Crystals of space group Pmn2_1: lattice parameter a, maximum zone-centre phonon frequency without LO shift and bulk modulus

The table lists the lattice parameter a, maximum zone-centre phonon frequency without LO shift and bulk modulus of 7 crystals of space group Pmn2_1. All values were calculated with PBE+D3(BJ) in VASP.

| crystal | a (Å) | max. phonon at Γ, no LO shift (cm⁻¹) | bulk modulus (GPa) |
|---|---|---|---|
| SnO | 3.351 | 462.98 | 21 |
| BiSbS2I2 | 4.098 | 311.60 | 22 |
| Sb2S2IBr | 3.995 | 313.45 | 23 |
| Sb4Te3Se3 | 4.114 | 196.96 | 32 |
| WMoTe2Se2 | 3.352 | 297.86 | 48 |
| W2TeS3 | 3.238 | 411.73 | 60 |
| AlHO2 | 2.844 | 2339.28 | 168 |

The maximum zone-centre phonon frequency without LO shift of AlHO2 is the highest in this set, at 2339.28 cm⁻¹. At the other end, Sb4Te3Se3 has a maximum zone-centre phonon frequency without LO shift of 196.96 cm⁻¹. There is an inverse tendency between maximum zone-centre phonon frequency without LO shift and lattice parameter a. Crystals with a higher maximum zone-centre phonon frequency without LO shift mostly show a smaller lattice parameter a. An example against the trend is SnO. Its maximum zone-centre phonon frequency without LO shift of 462.98 cm⁻¹ exceeds the 411.73 cm⁻¹ of W2TeS3. Its lattice parameter a of 3.351 Å is nonetheless larger than that of W2TeS3, which is 3.238 Å.